For 13 crystals of three elements, the minimum direct gaps given here were calculated with mBJ, using VASP. Structural relaxation had been done earlier, with PBE. The mean atomic mass is not a result of the calculations but follows directly from the formula.

```
crystal,structure,mean atomic mass (u),minimum direct gap (eV)
Ag3SbSe3,R3c,97.47,1.52
Zr3TiSe8,Amm2,79.44,1.14
TaAlO4,I4_1md,45.32,4.13
InAlN2,R-3m,42.45,3.06
Ga2AsP,P-4m2,61.34,1.87
MgZn5O6,P3m1,37.27,2.78
Ag3SI,R3,96.51,1.84
Ta2ZnO6,P4_2/mnm,58.14,4.16
ZrSi2N4,I-42d,29.06,3.78
Ga2InN3,P-3m1,49.38,2.16
AlSbO4,P3_121,35.46,4.84
ZnTeO4,Pnma,42.83,2.87
YAlO3,Pnma,32.78,6.85
```

Crystals with a larger minimum direct gap mostly have a lower mean atomic mass. For Ta2ZnO6 (minimum direct gap 4.16 eV, mean atomic mass 58.14 u) and MgZn5O6 (minimum direct gap 2.78 eV, mean atomic mass 37.27 u), the tendency fails: the larger minimum direct gap belongs to Ta2ZnO6, yet its mean atomic mass is higher. Although their minimum direct gaps are close (1.87 eV for Ga2AsP, 1.84 eV for Ag3SI), the mean atomic masses of Ga2AsP and Ag3SI differ clearly: 61.34 u against 96.51 u.